What follows are the calculated bulk modulus and estimated Vickers hardness of 6 crystals that contain aluminium. The method was optB88-vdW, and the program was SIESTA 5.4.2. The mean atomic mass comes from the formula alone, not from the calculations.

| crystal | bulk modulus (GPa) | mean atomic mass (u) | estimated Vickers hardness (GPa) |
|---|---|---|---|
| AlN (zinc blende) | 189 | 20 | 18.04 |
| Al3InN4 (P-43m) | 167 | 31 | 14.53 |
| Al4PN3 (Cm) | 141 | 23 | 12.28 |
| AlIn3N4 (P-43m) | 131 | 53 | 8.86 |
| AlBP2 (R3m) | 101 | 25 | 10.69 |
| AlSb (zinc blende) | 49 | 74 | 4.35 |

As a rule, the estimated Vickers hardness is higher where the bulk modulus is higher. Compare AlIn3N4 with AlBP2. The bulk modulus is 131 GPa for AlIn3N4 and 101 GPa for AlBP2. The estimated Vickers hardness is 8.86 GPa for AlIn3N4 and 10.69 GPa for AlBP2. So AlIn3N4 has the higher bulk modulus but the lower estimated Vickers hardness. At the top of the bulk modulus scale sits AlN, with 189 GPa. At the bottom sits AlSb, with 49 GPa.